**Crystals of two elements and their calculated volume per atom, band gap and density**

The following table summarizes the volume per atom, band gap and density of 11 crystals of two elements, as calculated with VASP 6.6.1 at the r2SCAN+rVV10 level. The mean atomic mass was obtained from the formula and not from the calculations.

<table>
<tr><th>crystal</th><th>mean atomic mass (u)</th><th>volume per atom (Å³)</th><th>band gap (eV)</th><th>density (g/cm³)</th></tr>
<tr><td>KF (CsCl type)</td><td>29.0</td><td>15.68</td><td>7.85</td><td>3.08</td></tr>
<tr><td>TiAl3 (Pmm2)</td><td>32.2</td><td>15.88</td><td>0.00</td><td>3.37</td></tr>
<tr><td>TiAl3 (I4/mmm)</td><td>32.2</td><td>15.57</td><td>0.00</td><td>3.43</td></tr>
<tr><td>TiAl (WC type)</td><td>37.4</td><td>16.41</td><td>0.00</td><td>3.79</td></tr>
<tr><td>SnS2 (CdI2 type)</td><td>60.9</td><td>23.03</td><td>1.76</td><td>4.39</td></tr>
<tr><td>MgI2 (CdI2 type)</td><td>92.7</td><td>34.18</td><td>4.06</td><td>4.50</td></tr>
<tr><td>PbS2 (Pnnm)</td><td>90.4</td><td>27.54</td><td>0.69</td><td>5.45</td></tr>
<tr><td>AgCl (Cmcm)</td><td>71.7</td><td>19.82</td><td>0.96</td><td>6.00</td></tr>
<tr><td>AlNi (CsCl type)</td><td>42.8</td><td>11.66</td><td>0.00</td><td>6.10</td></tr>
<tr><td>In3Se (Cu3Au type)</td><td>105.9</td><td>26.16</td><td>0.00</td><td>6.72</td></tr>
<tr><td>SnO2 (rutile)</td><td>50.2</td><td>12.06</td><td>1.77</td><td>6.92</td></tr>
</table>

The volume per atom does not vary in any systematic way with the band gap for these crystals.